Results for phosphorus-doped crystals that contain tellurium: maximum gap near the Fermi level and substitution energy

This table gathers calculated values of the maximum gap near the Fermi level and substitution energy for 12 phosphorus-doped crystals that contain tellurium. All of them come from PBE calculations run in Quantum ESPRESSO.

| crystal | crystal structure | defect | max. gap near the Fermi level (eV) | substitution energy (eV) |
|---|---|---|---|---|
| Mg2Cd2Te3Se | Amm2 | P-doped, cell of 32 atoms | 1.19 | 2.2 |
| Zn4TeSe3 | P-43m | P-doped, cell of 32 atoms | 1.06 | 1.1 |
| Bi2Te3 | – | P-doped, sheet, cell of 35 atoms | 0.89 | 1.7 |
| Bi2Sb4Te3Se6 | – | P-doped, sheet, cell of 30 atoms | 0.78 | 1.4 |
| PbTe | rock salt | P-doped, cell of 32 atoms | 0.72 | 1.7 |
| CdTe | zinc blende | P-doped, cell of 32 atoms | 0.61 | 1.5 |
| CdHgTeS | P2 | P-doped, cell of 24 atoms | 0.57 | 1.2 |
| Zn2TeS | R3m | P-doped, cell of 28 atoms | 0.55 | 1.3 |
| Pb6Te5Se | C2/m | P-doped, cell of 24 atoms | 0.55 | 1.5 |
| Cd5Te4Se | Cm | P-doped, cell of 30 atoms | 0.50 | 1.5 |
| Cd4Te3Se | P3m1 | P-doped, cell of 32 atoms | 0.36 | 1.5 |
| Cd4TeSe3 | P3m1 | P-doped, +2.4% biaxial strain in the (0001) plane, cell of 32 atoms | 0.33 | 2.1 |

Of the crystals in the table, P-doped Mg2Cd2Te3Se has the largest maximum gap near the Fermi level, at 1.19 eV, and P-doped Cd4TeSe3 the smallest maximum gap near the Fermi level, at 0.33 eV. Sorting the table by maximum gap near the Fermi level does not bring the substitution energy into any recognisable order.

Here the defects carry no charge, and their energies are stated relative to exchanging atoms with the pure elements.